The following table gathers 10 crystals that contain manganese, together with their maximum atomic spin moment and degree of spin polarisation near the Fermi level as calculated at the r2SCAN level in VASP 6.6.1. All calculations start from structures that were relaxed with PBEsol in a previous step. The column with the mean atomic mass is derived from the formula and does not come from the calculations.

```
crystal            mean atomic mass (u)  max. spin moment of an atom (μB)  degree of spin polarisation (%)
MnWO4 (Cmmm)                         50                               3.9                               61
MnCoNi6 (P4/mmm)                     58                               3.6                               56
MnCoNi5Cu (Pmmm)                     59                               3.5                               54
CaMn2Ge2 (I4/mmm)                    59                               2.7                               18
TaMnC2 (Amm2)                        65                               2.3                               12
SmMn2AlAs (I4mm)                     72                               5.2                               36
Mn3Zn4W (P4/mmm)                     76                               3.6                               14
Mn3CoNiPt (P4mm)                     80                               3.9                               40
TaMnC (I-4m2)                        83                               2.9                                3
MnAlPt (P6_3/mmc)                    92                               3.9                                5
```

As a rule, though not without exceptions, the crystals whose mean atomic mass is higher are those whose degree of spin polarisation near the Fermi level is lower. Contrary to this tendency, Mn3CoNiPt has a higher mean atomic mass than TaMnC2 (80 u against 65 u), while its degree of spin polarisation near the Fermi level is higher (40 % against 12 %).

The degree of spin polarisation near the Fermi level ranges from 3 % for TaMnC up to 61 % for MnWO4. Compare MnCoNi6 and CaMn2Ge2: their mean atomic mass is almost the same (58 u and 59 u), but their degree of spin polarisation near the Fermi level clearly differs, 56 % against 18 %.